# Calculated defect formation energy and maximum shift of a host atom for point defects in crystals that contain titanium

The table below lists defect formation energy and maximum shift of a host atom for 9 point defects in crystals that contain titanium, calculated with PET-MAD-S 1.6 in UPET 0.3.1.

```
crystal,crystal structure,defect,defect formation energy (eV),max. shift of a host atom (Å)
Ti2Ag,I4/mmm,"Ti-on-Ag antisite, +2% biaxial strain in the (001) plane, cell of 27 atoms",0.62,0.03
TiFe,CsCl type,"Fe vacancy, cell of 31 atoms",0.76,0.05
Hf2TiCN2,Imm2,"Ti-on-Hf antisite (site 2 of 2), cell of 30 atoms",0.05,0.05
LaTiGe2,Cmcm,"Ti vacancy, cell of 31 atoms",1.64,0.06
Ti4NbN5,C2/m,"N vacancy (next to 2 Nb and 4 Ti), cell of 29 atoms",1.94,0.06
HfTiN,Cmmm,"Ti-on-Hf antisite, cell of 24 atoms",0.00,0.07
TiMoN2,P-3m1,"B interstitial, cell of 37 atoms",2.54,0.12
Zr3TiN4,P4/mmm,"Zr vacancy (site 2 of 2), +0.75% biaxial strain in the (001) plane, cell of 31 atoms",3.33,0.17
LiTiS2,P-3m1,"Li interstitial, cell of 37 atoms",-0.17,0.34
```

No clear link between maximum shift of a host atom and defect formation energy appears in these data. At the top of the maximum shift of a host atom range is the Li interstitial in LiTiS2 with 0.34 Å. At the bottom is the Ti-on-Ag antisite in Ti2Ag with 0.03 Å.

The defects are neutral. Their energies are for atoms exchanged with the pure elements.